Point defects in crystals that contain nitrogen: maximum atomic spin moment and maximum gap near the Fermi level

For 12 point defects in crystals that contain nitrogen we compute the maximum atomic spin moment and maximum gap near the Fermi level with r2SCAN+D3(BJ), using the unnamed plane-wave code, and collect the results in the table below. Before these calculations, we relax the crystal structures with r2SCAN.

```
crystal,crystal structure,defect,max. spin moment of an atom (μB),max. gap near the Fermi level (eV)
Zr4BrN4Cl3,–,"Cl vacancy (site 1 of 2), sheet, cell of 35 atoms",0.1,2.0
Ge2SiN4,Cc,"N vacancy (site 2 of 4), cell of 27 atoms",0.1,0.8
Ge3N4,P31c,"S-doped, cell of 28 atoms",0.1,1.5
AlGa7N8,Cm,"Si-doped, cell of 48 atoms",0.2,1.1
Sc3AlIn2N6,P31m,"N interstitial, cell of 37 atoms",0.2,0.7
BeSiN2,Pna2_1,"In-doped, cell of 32 atoms",0.2,5.3
Ga3AsN2,Cmc2_1,"F interstitial, cell of 37 atoms",0.2,0.6
CsCSN,Pnma,"B-doped, cell of 32 atoms",0.3,3.8
Al2InN3,Cm,"C-doped, cell of 36 atoms",0.3,0.9
YSc4N5,C2/m,"Sc vacancy (site 2 of 2), cell of 49 atoms",0.4,0.7
Hf3Ti3N4O6,Amm2,8.33% Cl,0.4,1.9
Al3BN4,Cmc2_1,"B vacancy, cell of 31 atoms",0.4,2.6
```

For the maximum gap near the Fermi level, In-doped BeSiN2 marks the upper end of the table at 5.3 eV, and the F interstitial in Ga3AsN2 marks the lower end at 0.6 eV. The maximum gap near the Fermi level does not follow the maximum atomic spin moment in any evident way here.